**Computed shear modulus, elastic constant C33 and formation energy of crystals of space group P3m1**

The following 7 crystals of space group P3m1 were calculated with PET-OMAD-S in UPET, and the table reports their shear modulus, elastic constant C33 and formation energy. The mean atomic mass column follows from the formula of each crystal and is included for reference.

```
crystal        shear modulus (GPa)  C33 (GPa)  formation energy (eV/atom)  mean atomic mass (u)
Si4SnC5                     142.59      469.5                      0.0413                 29.11
MgSnN2                       59.60      203.7                     -0.3458                 42.76
AlGaBP3                      54.10      224.6                     -0.2407                 33.41
Al2GaAs2P                    38.14      137.2                     -0.4295                 50.75
InAgAu2                      23.32      162.6                      0.0102                154.16
ZnCd2TeSe2                   16.88       83.8                     -0.5187                 95.96
MgZnCd4Te4Se2                14.79       72.0                     -0.5321                100.64
```

Taken as a whole, the entries with a higher elastic constant C33 also show a higher shear modulus in most cases. A case that does not fit is the comparison of AlGaBP3 (elastic constant C33 224.6 GPa, shear modulus 54.10 GPa) with MgSnN2 (elastic constant C33 203.7 GPa, shear modulus 59.60 GPa), where the higher elastic constant C33 is accompanied by a lower shear modulus. The elastic constants C33 range from 72.0 GPa for MgZnCd4Te4Se2 to 469.5 GPa for Si4SnC5.